Listed below are 10 crystals that contain magnesium together with their volume per atom, density and band gap, as calculated with rev-vdW-DF2 using Quantum ESPRESSO. The mean atomic mass in the table is not a calculated result but follows directly from the chemical formula.

| crystal | structure | volume per atom (Å³) | mean atomic mass (u) | density (g/cm³) | band gap (eV) |
|---|---|---|---|---|---|
| Mg2CdGeS4 | Cm | 19.0 | 45 | 3.95 | 0.00 |
| MgO | P4/mmm | 16.2 | 20 | 2.07 | 1.83 |
| MgO | rock salt | 9.5 | 20 | 3.53 | 4.74 |
| MgGe2SnO5 | P3m1 | 15.0 | 41 | 4.54 | 0.00 |
| Mg3H4O5 | P-3m1 | 8.4 | 13 | 2.57 | 3.81 |
| MgGe2SnSe5 | P3m1 | 23.7 | 76 | 5.32 | 0.00 |
| MgPbSeS | Pm | 24.9 | 86 | 5.72 | 0.00 |
| MgCuS2 | P4mm | 20.3 | 38 | 3.11 | 0.00 |
| MgCuSe2 | P4mm | 23.0 | 61 | 4.44 | 0.00 |
| Mg2Ga2Te2S3 | P-3m1 | 24.1 | 60 | 4.12 | 1.07 |

For most pairs of crystals, the one with the higher mean atomic mass also has the higher density. One counterexample is Mg2Ga2Te2S3, whose mean atomic mass of 60 u is higher than that of MgGe2SnO5 (41 u). Its density of 4.12 g/cm³ is nevertheless lower than the 4.54 g/cm³ found for MgGe2SnO5.

The smaller density of Mg2Ga2Te2S3 relative to MgGe2SnO5 comes from the volume per atom alone: 24.1 Å³ for Mg2Ga2Te2S3 and 15.0 Å³ for MgGe2SnO5. This outweighs the heavier atoms of Mg2Ga2Te2S3. Of the crystals in the table, 3 contain selenium. Their mean density is 5.16 g/cm³, against 3.41 g/cm³ for the others.